### Calculated Debye temperature, estimated Vickers hardness and volume per atom of crystals that contain arsenic

The table below lists 6 crystals that contain arsenic with their Debye temperature, estimated Vickers hardness and volume per atom. All values were calculated with r2SCAN in VASP.

```
crystal	structure	elastic Debye temperature (K)	estimated Vickers hardness (GPa)	volume per atom (Å³)
In2SbAs	Pmm2	222.0	4	31.776
In3SbAs2	P3m1	228.2	4	30.692
AlGaSbAs	I2_12_12_1	320.7	6	25.840
Al6SbAs5	P3m1	383.0	6	23.913
Al4As3P	P-43m	437.1	7	22.233
Al4AsP3	Pm	508.9	7	21.056
```

The volume per atom ranges from 21.056 Å³ for Al4AsP3 up to 31.776 Å³ for In2SbAs. In this set, every step up in volume per atom is a step down in Debye temperature, so the two rankings are mirror images.